**Debye temperature, bulk modulus and longitudinal speed of sound of crystals of space group Ama2**

Table 1 gives calculated values of Debye temperature, bulk modulus and longitudinal speed of sound for 15 crystals of space group Ama2. The calculations used PET-OMat-S and were run in UPET 0.3.1.

| crystal | elastic Debye temperature (K) | bulk modulus (GPa) | longitudinal speed of sound (km/s) |
|---|---|---|---|
| BeCu2SnSe4 | 225 | 54.66 | 3.9 |
| CuAgHgGeSe4 | 163 | 47.46 | 3.3 |
| ZnIn2S4 | 244 | 32.22 | 3.8 |
| CuAgHgGeTe4 | 137 | 39.70 | 2.9 |
| MgGePb2N4 | 263 | 96.68 | 4.3 |
| Mn2FeGe | 424 | 127.08 | 5.2 |
| CuAgHgGeS4 | 199 | 53.07 | 3.7 |
| CdCu2SiS4 | 234 | 51.92 | 4.2 |
| Hf3TaSiGe | 354 | 148.02 | 4.8 |
| LaZnCo2Ni2 | 322 | 116.75 | 4.7 |
| NbV2Ga | 289 | 152.05 | 5.2 |
| CdAg2SnTe2Se2 | 125 | 35.52 | 2.9 |
| TaW2Mo | 331 | 245.53 | 4.9 |
| Ag2HgGeTe3Se | 152 | 38.16 | 3.0 |
| Zn2GeSnAs4 | 269 | 53.00 | 4.2 |

In most cases, a higher longitudinal speed of sound goes with a higher Debye temperature. A counterexample is found in NbV2Ga and Hf3TaSiGe. With 5.2 km/s against 4.8 km/s, NbV2Ga has the higher longitudinal speed of sound. With 289 K against 354 K, its Debye temperature is still lower than that of Hf3TaSiGe.

Averaged over the 5 crystals that contain silver, the Debye temperature is 155 K. For the rest of the table the mean is 296 K. A single element is replaced by the next one down its group in the series CuAgHgGeS4 199 K, CuAgHgGeSe4 163 K, CuAgHgGeTe4 137 K. Each replacement lowers the Debye temperature. The Debye temperature ranges from 125 K for CdAg2SnTe2Se2 to 424 K for Mn2FeGe.